The following table contains calculated values of the formation energy and band gap for 11 crystals that contain rubidium. The calculations were performed in VASP with r2SCAN. Unlike the other columns, the mean atomic mass derives from the chemical formula alone.

| crystal | structure | mean atomic mass (u) | formation energy (eV/atom) | band gap (eV) |
|---|---|---|---|---|
| RbLiH2 | P4/mmm | 24 | -0.06 | 2.40 |
| RbO3F | R3m | 30 | -0.37 | 2.68 |
| RbSrCl3 | P4/mbm | 56 | -2.57 | 5.62 |
| Cs2RbBiF6 | Fm-3m | 67 | -2.84 | 5.26 |
| RbCuSe | half-Heusler | 76 | -0.12 | 0.16 |
| Rb3Sr | Cu3Au type | 86 | 0.13 | 0.00 |
| RbIn6Ni4 | P-6m2 | 92 | -0.07 | 0.00 |
| RbKBa6 | P-6m2 | 119 | 0.13 | 0.00 |
| CsRbPtI6 | F-43m | 131 | -1.11 | 0.67 |
| RbCd6Au4 | P-6m2 | 141 | -0.23 | 0.00 |
| Rb2Pb3Bi | R-3m | 167 | -0.31 | 0.00 |

The band gap tends to decrease as the formation energy increases. Crystals whose formation energy is higher mostly show a smaller band gap. One exception is RbLiH2, compared with Rb2Pb3Bi. Although the formation energy of RbLiH2 is higher (-0.06 eV/atom against -0.31 eV/atom), its band gap (2.40 eV) is larger than that of Rb2Pb3Bi (0.00 eV).